## Results for films that contain oxygen: electron affinity and band gap

For 10 films that contain oxygen, the electron affinity and band gap were calculated with optB88-vdW, using CP2K, and are summarised in the table. Prior to these calculations, the structures had been relaxed with PBEsol.

```
crystal,crystal structure,film,electron affinity (eV),band gap (eV)
Li2CO3(001),C2/c,5.6 Å,1.3,5.12
ZrTiO4(100),Pmn2_1,3.9 Å,3.6,4.24
ScInO3(001),C2/m,19.7 Å,4.0,2.77
Al2O3(010),Pbcn,4.8 Å,4.2,2.42
HfTeO(11-20),P3m1,7.1 Å,4.2,1.52
HfTiO4(010),Pc,5.3 Å,4.5,3.82
LiNbO3(11-20),R3c,7.7 Å,4.5,2.91
AlInO3(10-10),P6_3/mmc,11.3 Å,4.6,1.33
Rh2O3(0001),R-3c,9.2 Å,4.8,0.50
MgCd3O4(010),Amm2,13.0 Å,5.2,0.55
```

The band gap is largest for Li2CO3(001), with 5.12 eV, and smallest for Rh2O3(0001), with 0.50 eV. Crystals with a larger band gap tend to have a smaller electron affinity, though not without exceptions. The tendency does not hold for HfTiO4(010) compared with ScInO3(001). With band gap values of 3.82 eV and 2.77 eV, their electron affinities are 4.5 eV and 4.0 eV, so the electron affinity of HfTiO4(010) is larger.